Computed density of states near the Fermi level and surface energy for a set of films with (001) faces that contain germanium

The table below lists the density of states near the Fermi level and surface energy of 11 films with (001) faces that contain germanium, calculated with PBE in CP2K.

```
crystal,crystal structure,film,DOS within 0.2 eV of the Fermi level (states/eV per atom),surface energy (J/m²)
Ni2SiGe(001),P2_1,4.7 Å,0.412,0.61
Pd2SiGe(001),P2_1,16.1 Å,0.393,0.80
NbGe2(001),I4/mmm,17.0 Å,0.328,1.05
HfGe2(001),Cmcm,7.5 Å,0.377,1.15
PdGe(001),Pnma,6.3 Å,0.518,1.16
WSiGe(001),C2/m,12.2 Å,0.426,1.21
Fe2SiGe(001),P2_1,4.6 Å,0.645,1.32
NiIrGe(001),P4/nmm,18.3 Å,0.929,1.54
Ta3SiGe5(001),C2,20.3 Å,0.474,1.65
TiSiGe(001),C2/c,6.5 Å,0.970,1.70
Ta2NbGe6(001),C222,6.8 Å,0.939,1.82
```

The highest surface energy in the table belongs to Ta2NbGe6(001), at 1.82 J/m², and the lowest to Ni2SiGe(001), at 0.61 J/m². There is a broad tendency for a higher surface energy to go with a higher density of states near the Fermi level. NbGe2(001) and Ni2SiGe(001) go against this tendency. NbGe2(001) has the higher surface energy (1.05 J/m² against 0.61 J/m²), yet its density of states near the Fermi level is lower (0.328 states/eV per atom against 0.412 states/eV per atom).